## Lattice parameter c, bulk modulus and Poisson's ratio across crystals of space group P31m

The numbers in this table are calculated, not measured: lattice parameter c, bulk modulus and Poisson's ratio for 9 crystals of space group P31m, from r2SCAN runs in the unnamed plane-wave code.

| crystal | c (Å) | bulk modulus (GPa) | Poisson's ratio |
|---|---|---|---|
| Al3Ga2InAs6 | 6.662 | 71.51 | 0.2560 |
| Al3Ga2InN6 | 5.188 | 193.25 | 0.2645 |
| Si2SnC | 6.110 | 111.99 | 0.2191 |
| Si9Ge2Sn | 6.483 | 86.21 | 0.2135 |
| Si6Ge5Sn | 6.541 | 80.02 | 0.2072 |
| Rb3As5O9 | 5.749 | 16.19 | 0.3052 |
| SiGe6Sn5 | 7.003 | 57.98 | 0.2264 |
| Sc6AsN5 | 5.411 | 124.27 | 0.3535 |
| Al3Ga2InP6 | 6.422 | 85.61 | 0.2600 |

Roughly speaking, lattice parameter c runs against Poisson's ratio: a higher Poisson's ratio mostly goes with a smaller lattice parameter c. Not every pair follows it. For Al3Ga2InAs6 the Poisson's ratio is 0.2560 and for Si2SnC it is 0.2191, but the lattice parameter c of Al3Ga2InAs6 (6.662 Å) is larger than that of Si2SnC (6.110 Å).

Calculations of this kind don't show whether all of these crystals can be made, and some exist only on paper.